Calculated volume per atom and formation energy across crystals that contain titanium

The table below collects the calculated volume per atom and formation energy of 8 crystals that contain titanium, obtained with r2SCAN in the unnamed plane-wave code. Only the mean atomic mass was not calculated, since it follows directly from the formula.

| crystal | structure | volume per atom (Å³) | mean atomic mass (u) | formation energy (eV/atom) |
|---|---|---|---|---|
| TiAl5Cu | P4/mmm | 15.660 | 35.2 | -0.249 |
| HfTiW2Si4 | Pm | 14.970 | 88.3 | -0.346 |
| Ti5Ru4W | P4/mmm | 14.722 | 82.7 | -0.665 |
| Ti2SiGe | C2/m | 15.178 | 49.1 | -0.509 |
| ZrTi3B8 | P6/mmm | 9.002 | 26.8 | -1.074 |
| TiRuW2O8 | Cm | 11.387 | 53.7 | -2.118 |
| ZrHfTi2O8 | C222 | 12.784 | 41.1 | -3.502 |
| Ti3Sn | P6_3/mmc | 17.824 | 65.6 | -0.330 |

In general, a larger volume per atom goes together with a higher formation energy, though not in every case. For ZrHfTi2O8, the volume per atom of 12.784 Å³ exceeds the 9.002 Å³ of ZrTi3B8, yet its formation energy is lower, -3.502 eV/atom against -1.074 eV/atom, contrary to the trend. At the top of the range in volume per atom stands Ti3Sn with 17.824 Å³, while ZrTi3B8, with 9.002 Å³, sits at the bottom.